Below are the mean nearest-neighbour distance and density of 11 crystals that contain arsenic. We calculated them with PBEsol, using SIESTA 5.4.2. The mean atomic mass is not a calculated result. It follows directly from the formula.

| crystal | structure | mean nearest-neighbour distance (Å) | mean atomic mass (u) | density (g/cm³) |
|---|---|---|---|---|
| GaInBiAs | P3m1 | 2.599 | 117 | 6.383 |
| SbAs | CsCl type | 3.101 | 98 | 7.113 |
| Ba4Zn2Bi2AsP | Cm | 2.899 | 120 | 6.136 |
| BaZn2As2 | I4/mmm | 2.732 | 84 | 6.242 |
| NiPdAs | P-62m | 2.496 | 80 | 9.719 |
| Ga5InSb4As2 | P3m1 | 2.584 | 92 | 5.416 |
| Ca3SbAs | Pm-3m | 2.932 | 63 | 3.314 |
| GaSb3As4 | R3m | 2.634 | 92 | 5.010 |
| Al2AsP | P3m1 | 2.412 | 40 | 3.020 |
| CsZn4As3 | P4/mmm | 2.662 | 77 | 5.745 |
| BaLiAs | P-6m2 | 2.877 | 73 | 4.607 |

Of all the crystals here, SbAs has the largest mean nearest-neighbour distance: 3.101 Å. At the other end sits Al2AsP, with 2.412 Å. Knowing the mean nearest-neighbour distance of a crystal here does not help to guess its mean atomic mass. A near match in mean nearest-neighbour distance (2.899 Å for Ba4Zn2Bi2AsP, 2.877 Å for BaLiAs) does not mean a near match in mean atomic mass. Here it is 120 u against 73 u.